For 11 films that contain boron, the net spin moment per atom, density of states near the Fermi level and work function were calculated with PBEsol using Quantum ESPRESSO 7.5, and the results are given below.

<table>
<tr><th>crystal</th><th>crystal structure</th><th>film</th><th>net moment per atom (μB)</th><th>DOS within 0.2 eV of the Fermi level (states/eV per atom)</th><th>work function (eV)</th></tr>
<tr><td>CrB2(11-20)</td><td>P6/mmm</td><td>4.4 Å</td><td>0.1</td><td>0.5</td><td>5.6</td></tr>
<tr><td>FeNiB2(010)</td><td>Pmc2_1</td><td>11.7 Å</td><td>0.2</td><td>0.5</td><td>5.2</td></tr>
<tr><td>FeB(001)</td><td>Pnma</td><td>5.9 Å</td><td>0.9</td><td>0.6</td><td>4.8</td></tr>
<tr><td>Cr2Mo5B14(11-20)</td><td>–</td><td>11 Å, Cr at the surface</td><td>0.2</td><td>0.5</td><td>5.6</td></tr>
<tr><td>Cr2AlB2(100)</td><td>Cmmm</td><td>4.4 Å</td><td>0.5</td><td>0.8</td><td>4.4</td></tr>
<tr><td>MnFeB2(010)</td><td>Pmc2_1</td><td>8.1 Å</td><td>0.9</td><td>0.6</td><td>4.9</td></tr>
<tr><td>Co2B(101)</td><td>I4/mcm</td><td>7.9 Å</td><td>0.7</td><td>1.2</td><td>4.8</td></tr>
<tr><td>Mn2Al3B10(11-20)</td><td>–</td><td>8 Å, Mn at the surface</td><td>0.3</td><td>0.3</td><td>5.6</td></tr>
<tr><td>FeCoB(110)</td><td>Fmmm</td><td>3.5 Å</td><td>1.1</td><td>0.8</td><td>4.5</td></tr>
<tr><td>Al2Fe5B3(001)</td><td>–</td><td>7 Å, Al at the surface</td><td>0.6</td><td>0.7</td><td>4.0</td></tr>
<tr><td>Fe4B3(001)</td><td>C2/c</td><td>11.1 Å</td><td>0.9</td><td>0.7</td><td>4.6</td></tr>
</table>

A mean work function of 4.7 eV is obtained for the 6 crystals that contain iron, compared with 5.2 eV for the others. For most crystals in the table, a higher density of states near the Fermi level is accompanied by a smaller work function. An exception to this tendency is Co2B(101): its density of states near the Fermi level is higher than that of Al2Fe5B3(001) (1.2 states/eV per atom against 0.7 states/eV per atom), yet its work function is larger (4.8 eV against 4.0 eV).